**Survey of crystals of space group P4/mmm that contain oxygen: formation energy, bulk modulus, shear modulus and minimum optical phonon frequency**

For 12 crystals of space group P4/mmm that contain oxygen, the formation energy, bulk modulus, shear modulus and minimum optical phonon frequency were calculated with MACE-MPA-0, using MACE. The table collects the results.

```
crystal,formation energy (eV/atom),bulk modulus (GPa),shear modulus (GPa),min. optical phonon at Γ (cm⁻¹)
CsLaHf2O6,-3.370,169,89.64,-78.3
BaAl2SnO6,-2.367,164,36.84,-165.8
Ba4Hf5PbO15,-3.362,163,93.95,-73.2
Ba2CaHf3O9,-3.486,163,89.07,-131.0
KSrNb2O6,-2.794,162,84.70,68.5
K2TaSbO6,-2.238,157,109.74,53.5
LaTiSO2,-2.658,150,53.09,-151.7
Ba4Zr2HfSnO12,-3.162,147,87.11,-30.1
AlPb2SbO6,-1.773,145,88.02,-26.2
RbKSb2O6,-1.606,126,94.90,121.7
Ca2LiGaO4,-2.257,99,53.09,-152.0
Sr2GaAgO4,-2.108,88,33.22,56.8
```

- There is a tendency for the bulk modulus to be lower in crystals whose formation energy is higher.
- BaAl2SnO6 and Ba4Zr2HfSnO12 go against the tendency. With −2.367 eV/atom against −3.162 eV/atom, the formation energy of BaAl2SnO6 is higher, while its bulk modulus, 164 GPa, is higher than that of Ba4Zr2HfSnO12, 147 GPa.
- Another exception: AlPb2SbO6 has a higher formation energy than Ca2LiGaO4 (−1.773 eV/atom against −2.257 eV/atom), yet its bulk modulus is higher, 145 GPa compared with 99 GPa.
- The bulk modulus ranges from 88 GPa for Sr2GaAgO4 to 169 GPa for CsLaHf2O6.
- With almost equal formation energies (−2.238 eV/atom and −2.257 eV/atom), K2TaSbO6 and Ca2LiGaO4 still differ clearly in bulk modulus, at 157 GPa and 99 GPa.

Negative entries in the table denote imaginary phonon frequencies. Where they occur, the structure is not stable in the form given.